## Crystals of space group P31m that contain nitrogen: calculated lattice parameter a and density

We report the lattice parameter a and density of 13 crystals of space group P31m that contain nitrogen. Each value was calculated with r2SCAN, as implemented in VASP.

\begin{tabular}{lrr}
\hline
crystal & a (Å) & density (g/cm³) \\
\hline
Al2GaB3N6 & 4.961 & 3.980 \\
TaVCN & 5.035 & 10.617 \\
ZrTaN & 5.457 & 10.916 \\
Ga3In2SbAs3N3 & 5.477 & 5.924 \\
AlGa5N6 & 5.497 & 5.651 \\
Al5InN6 & 5.499 & 4.148 \\
Al5GaP2N4 & 5.834 & 3.325 \\
Al5GaAs2N4 & 5.923 & 4.060 \\
GaIn5As2N4 & 6.511 & 6.376 \\
Al6As5N & 6.658 & 3.786 \\
Ga6As5N & 6.680 & 5.470 \\
In6As5N & 7.230 & 5.772 \\
In6Sb5N & 7.675 & 5.872 \\
\hline
\end{tabular}

The density and the lattice parameter a show no clear relation in this set. In6Sb5N has the largest lattice parameter a in the table, and Al2GaB3N6 has the smallest lattice parameter a. Although their density is almost equal, at 5.924 g/cm³ for Ga3In2SbAs3N3 and 5.872 g/cm³ for In6Sb5N, the two differ clearly in lattice parameter a: 5.477 Å against 7.675 Å.